**Crystals that contain oxygen: mean nearest-neighbour distance and isotopically pure lattice thermal conductivity at 300 K**

This table holds calculated mean nearest-neighbour distance and isotopically pure lattice thermal conductivity at 300 K for 9 crystals that contain oxygen. The method was PET-OMat-S, and the program was UPET.

| crystal | structure | mean nearest-neighbour distance (Å) | lattice thermal conductivity at 300 K, single isotopes (W/(m K)) |
|---|---|---|---|
| Zn2SiO4 | spinel | 1.81 | 6.99 |
| Ga2O3 | C2/m | 1.89 | 14.05 |
| TiGeO4 | Pmn2_1 | 1.92 | 6.48 |
| GeSnO4 | I4_1md | 1.93 | 13.14 |
| SbO2 | C2/c | 2.02 | 6.69 |
| ZrO2 | Pca2_1 | 2.08 | 6.58 |
| TaAgO3 | R-3c | 2.10 | 4.22 |
| BaSrTaAlO6 | F-43m | 2.14 | 5.37 |
| Cd2SnO4 | Pbam | 2.16 | 4.68 |

A larger mean nearest-neighbour distance tends to go with a lower isotopically pure lattice thermal conductivity at 300 K, with some exceptions. An exception is SbO2. Its mean nearest-neighbour distance, 2.02 Å, is larger than that of TiGeO4, 1.92 Å, but its isotopically pure lattice thermal conductivity at 300 K, 6.69 W/(m K), is higher than the 6.48 W/(m K) of TiGeO4. TiGeO4 and GeSnO4 have nearly the same mean nearest-neighbour distance, 1.92 Å and 1.93 Å, but clearly different isotopically pure lattice thermal conductivities at 300 K, 6.48 W/(m K) and 13.14 W/(m K).